### Crystals of three elements: volume per atom and elastic constant C13

We calculated volume per atom and elastic constant C13 for 15 crystals of three elements. All values come from PET-OMat-S calculations carried out in UPET.

```
crystal,structure,volume per atom (Å³),C13 (GPa)
Ba3SeS2,P-3m1,34.852,28
CrCdSe2,R3m,27.016,38
YRu3Pb2,P6/mmm,20.711,93
InCu2Sb,P-6m2,19.123,62
ThAl8Pd4,I4/mmm,16.696,69
TiAl2Ag,P-6m2,16.643,81
TiAl5Ir,P4/mmm,16.446,82
Ti3NbMo4,P4/mmm,16.105,150
TiTaSi,P3_212,16.038,104
TiAl2W,I4/mmm,15.625,118
TaCo2Rh,P4/mmm,12.992,172
VCo4Ni5,P4/mmm,11.200,138
HfTi2N3,P-3m1,10.361,175
TiMoN2,P312,9.912,200
VMoN2,P-6m2,9.421,204
```

There is a general tendency for a larger volume per atom to go with a lower elastic constant C13. The tendency does not hold for YRu3Pb2 and ThAl8Pd4. Although the volume per atom of YRu3Pb2 is larger (20.711 Å³ compared with 16.696 Å³), its elastic constant C13 of 93 GPa is higher than the 69 GPa of ThAl8Pd4. In elastic constant C13, the table spans from Ba3SeS2, at 28 GPa, up to VMoN2, at 204 GPa. Averaged over the 3 crystals that contain nitrogen, the elastic constant C13 is 193 GPa, while the remaining crystals average 95 GPa.